### Computed Fermi velocity and density of states near the Fermi level for a set of crystals of two elements

This section turns to 10 crystals of two elements, whose Fermi velocity and density of states near the Fermi level were computed with MS2 as implemented in GPAW and are listed in the table that follows. The geometries were not relaxed anew here, but taken from an earlier relaxation with PBE+D3(BJ). It should be kept in mind that the mean atomic mass is determined by the formula and is not an outcome of the calculations.

| crystal | structure | mean Fermi velocity (×10⁵ m/s) | DOS within 0.2 eV of the Fermi level (states/eV per atom) | mean atomic mass (u) |
|---|---|---|---|---|
| NbS2 | R3m | 2.44 | 0.851 | 52.34 |
| NbSe2 | R3m | 2.62 | 0.848 | 83.62 |
| VS2 | CdI2 type | 3.40 | 0.682 | 38.35 |
| VTe2 | CdI2 type | 3.20 | 0.539 | 102.05 |
| NbS2 | CdI2 type | 4.95 | 0.528 | 52.34 |
| TaS2 | R-3m | 5.63 | 0.458 | 81.69 |
| TaS2 | CdI2 type | 5.69 | 0.457 | 81.69 |
| MoS2 | R-3m | 4.03 | 0.341 | 53.36 |
| ZrTe2 | CdI2 type | 5.38 | 0.311 | 115.47 |
| PtSe2 | CdI2 type | 4.44 | 0.193 | 117.67 |

The highest density of states near the Fermi level in the table is found for NbS2 (R3m), namely 0.851 states/eV per atom, and the lowest for PtSe2, namely 0.193 states/eV per atom. Looking across the table, the density of states near the Fermi level is mostly lower where the Fermi velocity is higher, even if this does not hold for every pair of crystals. An exception can be seen in TaS2 (R-3m) compared with PtSe2, since TaS2 (R-3m) has a higher Fermi velocity (5.63 ×10⁵ m/s as opposed to 4.44 ×10⁵ m/s) but a higher density of states near the Fermi level (0.458 states/eV per atom as opposed to 0.193 states/eV per atom). A further exception is found for NbS2 (CdI2 type) and MoS2. Of the two, NbS2 (CdI2 type) has the higher Fermi velocity (4.95 ×10⁵ m/s against 4.03 ×10⁵ m/s), yet its density of states near the Fermi level of 0.528 states/eV per atom is higher than the 0.341 states/eV per atom of MoS2. For the 3 crystals that contain niobium, the density of states near the Fermi level averages 0.742 states/eV per atom, whereas for the remaining crystals it averages 0.426 states/eV per atom.